Point defects in crystals that contain oxygen: maximum atomic spin moment and maximum gap near the Fermi level

This table holds calculated maximum atomic spin moment and maximum gap near the Fermi level for 15 point defects in crystals that contain oxygen. The method is PBEsol, and the program is Quantum ESPRESSO. The crystal structures were relaxed beforehand with PBE, a different method from the one used here.

| crystal | crystal structure | defect | max. spin moment of an atom (μB) | max. gap near the Fermi level (eV) |
|---|---|---|---|---|
| SrZrO3 | Pnma | 25% Na | 0.127 | 3.668 |
| SrWO4 | I4_1/amd | 25% V | 0.210 | 3.742 |
| Li5SbO5 | C2/m | Li vacancy (site 2 of 3), cell of 32 atoms | 0.123 | 2.838 |
| BPO4 | I-4 | B interstitial, cell of 31 atoms | 0.223 | 2.553 |
| MgCdC2O6 | R-3 | Al-doped, cell of 40 atoms | 0.138 | 3.022 |
| Hf3GeO8 | C2 | Hf vacancy (site 1 of 2), cell of 23 atoms | 0.289 | 2.695 |
| MgI2O6 | P2_1 | 8.33% F | 0.153 | 1.400 |
| NbBO4 | I4_1/amd | Nb vacancy, cell of 35 atoms | 0.433 | 1.728 |
| Li2TaNbO6 | R3 | Li vacancy (site 2 of 2), cell of 39 atoms | 0.116 | 3.231 |
| Si2GeO6 | C2 | 12.5% Al | 0.153 | 4.109 |
| Cr3FeO6 | R3 | Li interstitial, cell of 41 atoms | 3.444 | 0.404 |
| In2O3 | Ia-3 | In vacancy (site 2 of 2), cell of 39 atoms | 0.293 | 0.946 |
| MgO | I4/mmm | P-doped, +0.8% biaxial strain in the (001) plane, cell of 54 atoms | 0.316 | 2.496 |
| AlGa3O6 | R3 | 16.7% N | 0.573 | 1.487 |
| SiGeO4 | C222_1 | 12.5% N | 0.541 | 2.606 |

Crystals with a larger maximum atomic spin moment mostly have a smaller maximum gap near the Fermi level. Compare SiGeO4 with 12.5% N and MgI2O6 with 8.33% F. The maximum atomic spin moment of SiGeO4 with 12.5% N is larger, 0.541 μB against 0.153 μB, but its maximum gap near the Fermi level is larger: 2.606 eV against 1.400 eV. Compare SrWO4 with 25% V with the Li vacancy in Li5SbO5 as well. The maximum atomic spin moment is larger for SrWO4 with 25% V (0.210 μB) than for the Li vacancy in Li5SbO5 (0.123 μB), and still the maximum gap near the Fermi level of SrWO4 with 25% V is larger: 3.742 eV against 2.838 eV. The maximum atomic spin moment ranges from 0.116 μB for the Li vacancy in Li2TaNbO6 up to 3.444 μB for the Li interstitial in Cr3FeO6. The Hf vacancy in Hf3GeO8 (maximum atomic spin moment 0.289 μB) and the In vacancy in In2O3 (maximum atomic spin moment 0.293 μB) are nearly level in maximum atomic spin moment. In maximum gap near the Fermi level they differ clearly, 2.695 eV against 0.946 eV.